The table below holds the density of states near the Fermi level, distance to the site's neighbours and change in volume per atom for 9 point defects in crystals that contain aluminium. All values are computed with r2SCAN in VASP.

```
crystal	crystal structure	defect	DOS within 0.4 eV of the Fermi level (states/eV per atom)	mean distance to neighbours (Å)	change in volume (%)
AlFe3	Cu3Au type	16.7% Pd	0.533	2.6189	4.848
AlPt3	I4/mcm	Si-doped, cell of 32 atoms	0.469	2.7491	0.001
Y2AlSi2	Immm	14.3% In	0.396	2.7343	1.129
AlRh	CsCl type	Pt-doped, cell of 32 atoms	0.361	2.6143	0.533
BaAl2In2	Imm2	25% Si	0.294	2.8102	-0.694
Al5Mo	P6_322	25% Mn	0.217	2.7258	-1.680
AlB2	P6/mmm	Hg-doped, cell of 24 atoms	0.144	2.5247	5.945
Al2In2Sb3P	R3m	Si-doped, cell of 32 atoms	0.141	2.5554	0.007
AlGaAsN	P3m1	12.5% C	0.091	1.9435	-0.665
```

The density of states near the Fermi level ranges from 0.091 states/eV per atom for AlGaAsN with 12.5% C up to 0.533 states/eV per atom for AlFe3 with 16.7% Pd. I see a tendency for crystals with a higher density of states near the Fermi level to have a larger distance to the site's neighbours too, with some exceptions. AlFe3 with 16.7% Pd has a higher density of states near the Fermi level than BaAl2In2 with 25% Si (0.533 states/eV per atom against 0.294 states/eV per atom), yet its distance to the site's neighbours is smaller (2.6189 Å against 2.8102 Å).